Below are the calculated formation energy, density and band gap of 13 crystals of space group Cm. The calculations used r2SCAN+rVV10 as implemented in VASP 6.6.1. The mean atomic mass depends only on the formula of a crystal and is therefore not part of the calculated results.

| crystal | formation energy (eV/atom) | density (g/cm³) | mean atomic mass (u) | band gap (eV) |
|---|---|---|---|---|
| Sb3AsSeS2 | -0.063 | 4.90 | 83.3 | 0.00 |
| W3Te5Se | -0.154 | 9.26 | 140.9 | 1.03 |
| HgPbSe2 | -0.310 | 8.06 | 141.4 | 0.80 |
| CuCNO | -0.314 | 3.54 | 26.4 | 2.51 |
| In6Sn3Te11Se | -0.364 | 6.42 | 120.4 | 0.00 |
| Bi3SbTeSe3S2 | -0.392 | 6.83 | 117.7 | 0.51 |
| CdPbSe2 | -0.517 | 7.27 | 119.4 | 0.29 |
| GaInS2 | -0.728 | 4.66 | 62.2 | 1.87 |
| Na4SeS5 | -0.866 | 2.61 | 33.1 | 1.32 |
| TaW3S8 | -1.039 | 7.49 | 82.4 | 0.00 |
| NbWMoS6 | -1.082 | 5.66 | 62.8 | 0.00 |
| Al3B4N7 | -1.097 | 2.47 | 15.9 | 3.39 |
| HfTiSe2S2 | -1.565 | 5.56 | 74.7 | 0.30 |

As a rule, though not without exceptions, the density is higher for crystals whose mean atomic mass is higher. A departure from this pattern is seen for In6Sn3Te11Se and TaW3S8. Their mean atomic masses are 120.4 u and 82.4 u, so In6Sn3Te11Se has the higher mean atomic mass, but the densities are 6.42 g/cm³ and 7.49 g/cm³, so the density of In6Sn3Te11Se is lower. It may seem surprising that In6Sn3Te11Se is less dense than TaW3S8 while having heavier atoms. The explanation is the volume per atom: 31.1 Å³ for In6Sn3Te11Se against 18.3 Å³ for TaW3S8, which more than makes up for the extra mass. Among these crystals, W3Te5Se has the highest density, 9.26 g/cm³, and Al3B4N7 has the lowest, 2.47 g/cm³.